For 10 crystals of space group I-4m2, the volume per atom, band gap, density and effective electron mass were calculated with PBEsol in CP2K and are given in the table.

| crystal | volume per atom (Å³) | band gap (eV) | density (g/cm³) | electron mass (mₑ) |
|---|---|---|---|---|
| HfTiSi2S8 | 19.7 | 0.83 | 3.796 | 1.284 |
| NbSi2BiO8 | 11.8 | 1.01 | 5.715 | 1.249 |
| LuScTa2O8 | 13.4 | 3.98 | 7.354 | 1.168 |
| Hf2SiSnO8 | 11.9 | 3.43 | 7.357 | 0.580 |
| YTaGe2O8 | 12.0 | 3.38 | 6.286 | 0.432 |
| AlGa2P2N | 17.2 | 0.56 | 3.899 | 0.129 |
| AlGa2AsP2 | 21.4 | 1.21 | 3.921 | 0.117 |
| AlGa2SbP2 | 23.2 | 0.37 | 4.178 | 0.079 |
| Al2GaSbAs2 | 25.5 | 0.73 | 4.296 | 0.060 |
| Ga2InAsP2 | 23.0 | 0.51 | 4.698 | 0.045 |

Of all entries, HfTiSi2S8 has the largest effective electron mass (1.284 mₑ) and Ga2InAsP2 the smallest effective electron mass (0.045 mₑ). A larger volume per atom mostly goes with a smaller effective electron mass in this table.

HfTiSi2S8 has a larger volume per atom than Hf2SiSnO8, 19.7 Å³ against 11.9 Å³. Its effective electron mass is nevertheless larger, 1.284 mₑ against 0.580 mₑ. NbSi2BiO8 and YTaGe2O8 have nearly the same volume per atom (11.8 Å³ and 12.0 Å³) but clearly different effective electron masses (1.249 mₑ and 0.432 mₑ). Calculations with PBEsol usually underestimate band gaps relative to measured values.